Here are 11 crystals that contain fluorine. Their minimum direct gap and effective hole mass were calculated with PBE+D3(BJ) in GPAW.

```
crystal           minimum direct gap (eV)  hole mass (mₑ)
SbAsF6 (Pm)                          5.06            2.13
CaClF (P3m1)                         4.99            2.32
Rb2HgF4 (I4/mmm)                     3.50            0.86
Ba2SnPbF8 (P4mm)                     3.44            1.96
CaCdF4 (P4/nmm)                      2.85            1.22
LuAgH2F2 (R3m)                       2.71            0.54
TaPF8 (Cmmm)                         2.59            1.74
HfI2F2 (Cmmm)                        1.61            0.78
BiTeF (P6_3mc)                       1.42            0.41
SnPF (P3m1)                          0.90            0.31
MoGeAs2F4 (Amm2)                     0.89            1.72
```

Where the minimum direct gap is larger, the effective hole mass is mostly larger as well. Compare LuAgH2F2 and MoGeAs2F4: the minimum direct gap of LuAgH2F2 is larger (2.71 eV against 0.89 eV), while its effective hole mass is smaller (0.54 mₑ against 1.72 mₑ). Rb2HgF4 is likewise an exception. Compared with TaPF8, it has the larger minimum direct gap (3.50 eV against 2.59 eV), while its effective hole mass (0.86 mₑ) is smaller than that of TaPF8 (1.74 mₑ). Rb2HgF4 and Ba2SnPbF8 have nearly the same minimum direct gap (3.50 eV, 3.44 eV) but clearly different effective hole mass: 0.86 mₑ vs 1.96 mₑ.